Calculated Young's modulus, bulk modulus and lattice parameter a of crystals of space group Fm-3m

The following data cover 7 crystals of space group Fm-3m. For each crystal they give the Young's modulus, bulk modulus and lattice parameter a, calculated with rigid-ion Morse in LAMMPS.

| crystal | Young's modulus (GPa) | bulk modulus (GPa) | a (Å) |
|---|---|---|---|
| Sr2ZrTiO6 | 233.95 | 173 | 8.071 |
| BaCaSn2O6 | 233.60 | 156 | 8.148 |
| Ca2TiSnO6 | 241.43 | 168 | 7.859 |
| Sr2TiSnO6 | 234.26 | 162 | 7.986 |
| Sr6SnO8 | 104.33 | 72 | 10.174 |
| Ba2TiSnO6 | 223.55 | 159 | 8.123 |
| SrCaTi2O6 | 252.66 | 173 | 7.773 |

Where the Young's modulus is higher, the lattice parameter a is usually smaller. BaCaSn2O6 runs against this tendency when compared with Ba2TiSnO6. Its Young's modulus is higher, with 233.60 GPa as opposed to 223.55 GPa. Its lattice parameter a, however, is larger, with 8.148 Å as opposed to 8.123 Å. Moving one element down its group gives the series Ca2TiSnO6 241.43 GPa, Sr2TiSnO6 234.26 GPa, Ba2TiSnO6 223.55 GPa. The Young's modulus goes down with each step. The 3 crystals that contain calcium have a mean Young's modulus of 242.56 GPa. The remaining crystals average 199.02 GPa.